Calculated bulk modulus and transverse speed of sound of crystals that contain nitrogen

For 19 crystals that contain nitrogen, the bulk modulus and transverse speed of sound were calculated with SevenNet-l3i5, using SevenNet 0.13.0, and are collected in the table that follows. It should be kept in mind that the mean atomic mass follows from the formula alone and is not a computed result.

```
crystal	structure	bulk modulus (GPa)	mean atomic mass (u)	transverse speed of sound (km/s)
Ti3C2N	I4/mmm	249.49	30.27	5.77
Mg3BN3	P4/mmm	109.71	17.96	4.29
HfTiCN	P4/mmm	267.20	63.09	4.20
YAl3N4	Cmmm	218.21	28.23	4.15
Al2GaB3N6	P3m1	223.26	20.01	4.12
HfCr2CN2	I4/mmm	274.10	53.75	3.94
Hf3Ti5N8	P4mm	250.38	55.43	3.79
NbMo3CN3	P3m1	343.48	54.35	3.71
ZrHfTi2N4O2	P1	200.88	45.35	3.54
Sc2AlIn3N6	Pm	178.02	45.45	3.50
TaCrN2	P-3m1	246.59	65.24	3.46
Ta3VCN3	P3m1	326.77	80.98	3.37
Hf2Ta3NbN6	P-6m2	294.88	89.73	3.22
Ta5VN6	P-62m	316.53	86.64	3.05
HfMoN2	P-3m1	349.57	75.61	2.96
HfCrCN	R3m	235.20	64.13	2.44
LaTaN2F2	Cmc2_1	74.87	64.31	2.14
In3AsN2	P3m1	88.57	74.57	2.00
GaIn3As2N2	Pm	65.30	74.01	1.74
```

A higher mean atomic mass is generally accompanied by a lower transverse speed of sound in this table. One exception is HfTiCN. Its mean atomic mass of 63.09 u exceeds the 45.35 u of ZrHfTi2N4O2, while its transverse speed of sound, at 4.20 km/s, is higher than that of ZrHfTi2N4O2, at 3.54 km/s.